# Calculated gap between filled and empty levels and maximum atomic spin moment for point defects in crystals that contain oxygen

Below are 12 point defects in crystals that contain oxygen. For each, gap between filled and empty levels and maximum atomic spin moment were computed with PBEsol in CP2K 2026.2. Before these calculations, each structure was relaxed with r2SCAN.

```
crystal    crystal structure                                     defect  gap between filled and empty levels (eV)  max. spin moment of an atom (μB)
HfTi3O8                   Cm  O vacancy (site 3 of 8), cell of 35 atoms                                      0.00                              0.00
Zr3TiO8                 Immm  O vacancy (site 2 of 3), cell of 35 atoms                                      0.00                              0.00
LuScB2O6                 R-3               Lu vacancy, cell of 39 atoms                                      0.00                              0.35
HfO2                  P2_1/c                                   12.5% Cd                                      0.00                              0.45
Zr2HfTiO8                I-4                 Sb-doped, cell of 48 atoms                                      0.11                              0.48
BaO2                  I4/mmm    far pair of B dopants, cell of 24 atoms                                      0.00                              0.48
MgSiO3                  C2/c                 Au-doped, cell of 40 atoms                                      0.52                              0.54
ZnCu2O4               I4_1/a        Cu-on-Zn antisite, cell of 28 atoms                                      0.32                              0.66
LiGaO2                  R-3m                  N-doped, cell of 28 atoms                                      0.50                              0.79
Zr3HfO8                 Pmm2                                    6.25% N                                      1.21                              0.84
V2O5                    Pmmn                 Ge-doped, cell of 28 atoms                                      0.32                              0.91
HfSnO4                Pmn2_1                                    12.5% N                                      0.42                              0.94
```

Sort the rows by maximum atomic spin moment, and the gap between filled and empty levels mostly rises along with it. Exceptions exist. Take Ge-doped V2O5: its maximum atomic spin moment, 0.91 μB, is larger than that of Au-doped MgSiO3, 0.54 μB. Yet its gap between filled and empty levels, 0.32 eV, is smaller than that of Au-doped MgSiO3, 0.52 eV.